Below are 7 crystals of space group P-4m2. For each, volume per atom and band gap were computed with PBEsol in ABINIT.

| crystal | volume per atom (Å³) | band gap (eV) |
|---|---|---|
| Cs2Pb2I3Cl3 | 42.59 | 1.5 |
| Cs2Sn2I3Cl3 | 40.31 | 0.2 |
| Cs2Ge2I3Cl3 | 34.67 | 0.3 |
| GaInSb2 | 31.52 | 0.0 |
| AlGaIn2P4 | 22.73 | 1.2 |
| Ga2AsN | 16.40 | 0.0 |
| WSiC2 | 11.60 | 0.0 |

Down one group of the periodic table: Cs2Ge2I3Cl3 0.3 eV, Cs2Sn2I3Cl3 0.2 eV, Cs2Pb2I3Cl3 1.5 eV. The band gap does not change in one direction throughout. Crystals with a larger volume per atom tend to have a larger band gap. Compare Cs2Sn2I3Cl3 with AlGaIn2P4. The volume per atom is 40.31 Å³ for Cs2Sn2I3Cl3 and 22.73 Å³ for AlGaIn2P4. The band gap is 0.2 eV and 1.2 eV. So Cs2Sn2I3Cl3 has the larger volume per atom and yet the smaller band gap.

A calculation like this says nothing about synthesis. Some of these crystals exist only on paper.